This table gives formation energy and density of states near the Fermi level for 21 crystals of space group P6_3/mmc. They were computed in SIESTA at the PBE level.

```
crystal  formation energy (eV/atom)  DOS within 0.2 eV of the Fermi level (states/eV per atom)
VN                            −1.32                                                       0.38
Re3Mo                          0.13                                                       1.07
CsCuCl3                       −1.29                                                       0.84
Ca2Si                         −0.47                                                       0.10
Zr2SnC                        −0.86                                                       0.41
ScTe                          −1.17                                                       0.60
Ta2Ga                         −0.11                                                       0.71
BaTiTe3                       −1.15                                                       0.43
Cu3Pt2                         0.42                                                       0.94
Pt2Si3                        −0.46                                                       0.31
Rh3W                          −0.28                                                       0.79
Ag3Au                         −0.04                                                       0.29
ZrMoN2                        −1.10                                                       0.28
Al3Pt2                        −0.80                                                       0.44
In2Bi                          0.00                                                       0.42
ScCrC2                        −0.44                                                       0.46
InAu2                         −0.11                                                       0.28
CaHgAs                        −0.67                                                       0.41
Ag3P                           0.14                                                       0.17
BaTaS3                        −1.63                                                       0.31
Nb2BP                         −0.90                                                       0.30
```

Of all entries, Re3Mo has the highest density of states near the Fermi level (1.07 states/eV per atom) and Ca2Si the lowest (0.10 states/eV per atom). Sorting the crystals by density of states near the Fermi level reveals no clear pattern in the formation energy.